# Maximum zone-centre phonon frequencies without LO shift for crystals that contain iodine

For 11 crystals that contain iodine, the maximum zone-centre phonon frequencies without LO shift below were calculated with PET-OMAD-S using UPET. Mean atomic masses follow from the formulas, not from the calculations.

| crystal | max. phonon at Γ, no LO shift (cm⁻¹) | mean atomic mass (u) |
|---|---|---|
| CsCdIBr2 (P4/mmm) | 147.66 | 106.41 |
| Cs2LiSbI6 (Fm-3m) | 196.63 | 115.59 |
| NbSbAs2I2 (Imm2) | 258.41 | 103.05 |
| CsKPb2I6 (P4/mmm) | 119.02 | 134.78 |
| CsRbPb2I6 (P4/mmm) | 117.76 | 139.42 |
| Cs3I2Br (C2/m) | 74.56 | 122.07 |
| LuBi2IO4 (P4/mmm) | 490.03 | 97.98 |
| CsNaPb2I6 (P4/mmm) | 121.21 | 133.17 |
| Na2SnPbI6 (P4/mmm) | 123.81 | 113.33 |
| BaIF (P4/nmm) | 234.23 | 94.41 |
| Li2HgI4 (P-42m) | 307.70 | 103.15 |

The maximum zone-centre phonon frequency without LO shift is highest for LuBi2IO4 and lowest for Cs3I2Br, at 490.03 cm⁻¹ and 74.56 cm⁻¹. The mean atomic mass mostly falls as the maximum zone-centre phonon frequency without LO shift rises, being lower in crystals whose maximum zone-centre phonon frequency without LO shift is higher. CsKPb2I6 is an exception: its maximum zone-centre phonon frequency without LO shift is higher than that of Cs3I2Br (119.02 cm⁻¹ against 74.56 cm⁻¹), yet its mean atomic mass is higher (134.78 u against 122.07 u). The maximum zone-centre phonon frequency without LO shift drops steadily as one element is replaced by the next heavier member of its group (CsNaPb2I6 121.21 cm⁻¹, CsKPb2I6 119.02 cm⁻¹, CsRbPb2I6 117.76 cm⁻¹). Crystals that contain caesium (6 in the table) average 129.47 cm⁻¹ in maximum zone-centre phonon frequency without LO shift, the remaining ones 282.84 cm⁻¹.